Computed minimum direct gap and volume per atom for a set of crystals of space group R-3m

We compute the minimum direct gap and volume per atom of 11 crystals of space group R-3m with r2SCAN, using VASP, and collect the results in the table below. The mean atomic mass does not come from the calculations but follows directly from the formula.

```
crystal    minimum direct gap (eV)  volume per atom (Å³)  mean atomic mass (u)
CuAsF4                       0.922                11.979                 35.74
NaSbF4                       4.081                14.038                 36.79
Zr3Hf2O10                    4.192                10.837                 52.71
RbYS2                        3.397                27.397                 59.62
NaCuBr2                      1.860                22.295                 61.59
HgPb2B2O6                    2.160                13.391                 66.60
Sr2BrN                       2.269                24.610                 67.29
AlAgSe2                      1.767                23.127                 73.20
LaCuSe2                      2.503                33.456                 90.10
GaSb                         0.309                29.127                 95.74
CsBiTe2                      1.563                41.515                149.27
```

The volume per atom and the mean atomic mass follow a common trend: where the volume per atom is larger, the mean atomic mass is usually higher too. The trend does not hold for RbYS2 and HgPb2B2O6. Although the volume per atom of RbYS2 is larger (27.397 Å³ against 13.391 Å³), its mean atomic mass is lower (59.62 u against 66.60 u). The largest volume per atom belongs to CsBiTe2 (41.515 Å³) and the smallest volume per atom to Zr3Hf2O10 (10.837 Å³).